For 11 crystals that contain cobalt, the table gives the density and volume per atom that EAM calculations in LAMMPS 22 Jul 2025 yield. The calculations do not produce the mean atomic mass. It follows from the formula.

```
crystal            mean atomic mass (u)  density (g/cm³)  volume per atom (Å³)
CoCu (P-3m1)                         61              8.8                 11.52
Al3CoNi2 (P2_1/m)                    43              6.2                 11.42
FeCo6Pt7 (C2/m)                     127             16.4                 12.87
Co3Pd (P-3m1)                        71              9.6                 12.24
FeCo2Ni (C2/m)                       58              8.6                 11.16
CoCuPt2 (R3m)                       128             16.1                 13.23
CoCu2Ag (C2/m)                       73              9.2                 13.33
FeCo2 (P-3m1)                        58              8.6                 11.24
Fe3Co10Ni (P3m1)                     58              8.7                 11.16
Co2NiPt (C2/m)                       93             13.2                 11.73
Fe4CoNiPt2 (Pmmm)                    91             12.8                 11.88
```

If we average over the 3 crystals that contain copper, we obtain a volume per atom of 12.69 Å³. The remaining crystals give 11.71 Å³. As a rule, the volume per atom is larger where the mean atomic mass is higher. Compare FeCo6Pt7 with CoCu2Ag: the mean atomic mass is 127 u for FeCo6Pt7 and 73 u for CoCu2Ag, while the volume per atom is 12.87 Å³ and 13.33 Å³. So the crystal with the higher mean atomic mass here has the smaller volume per atom.